The values below are calculated, not measured. They give the effective electron mass, minimum direct gap and formation energy of 9 crystals of space group P4mm that contain oxygen, from PBEsol runs in VASP 6.6.1.

```json
[
  {"crystal": "HfTiRu2O8", "electron mass (mₑ)": 1.920, "minimum direct gap (eV)": 0.849, "formation energy (eV/atom)": -2.0830},
  {"crystal": "HfGeO3", "electron mass (mₑ)": 0.544, "minimum direct gap (eV)": 2.385, "formation energy (eV/atom)": -2.4232},
  {"crystal": "TaNb2PO10", "electron mass (mₑ)": 0.377, "minimum direct gap (eV)": 0.456, "formation energy (eV/atom)": -2.4379},
  {"crystal": "HfSnO3", "electron mass (mₑ)": 0.323, "minimum direct gap (eV)": 1.994, "formation energy (eV/atom)": -2.6001},
  {"crystal": "HfPbO3", "electron mass (mₑ)": 0.310, "minimum direct gap (eV)": 2.579, "formation energy (eV/atom)": -2.6539},
  {"crystal": "CaZr3Pb2O9", "electron mass (mₑ)": 0.458, "minimum direct gap (eV)": 3.079, "formation energy (eV/atom)": -2.8061},
  {"crystal": "Li4ZrTiSi2O10", "electron mass (mₑ)": 1.853, "minimum direct gap (eV)": 3.509, "formation energy (eV/atom)": -2.8361},
  {"crystal": "CaZr2PbO6", "electron mass (mₑ)": 0.494, "minimum direct gap (eV)": 3.386, "formation energy (eV/atom)": -2.9285},
  {"crystal": "Ba3ZrTi2O9", "electron mass (mₑ)": 0.633, "minimum direct gap (eV)": 2.015, "formation energy (eV/atom)": -3.2616}
]
```

Of all crystals here, HfTiRu2O8 has the largest effective electron mass. Its value is 1.920 mₑ. The smallest effective electron mass belongs to HfPbO3, with 0.310 mₑ. We see no clear link between the minimum direct gap and the effective electron mass in these data. In the series HfGeO3 0.544 mₑ, HfSnO3 0.323 mₑ, HfPbO3 0.310 mₑ, one element moves down its group. The effective electron mass falls at each step. The effective electron mass averages 1.469 mₑ over the 3 crystals that contain titanium. Over the other crystals it averages 0.418 mₑ.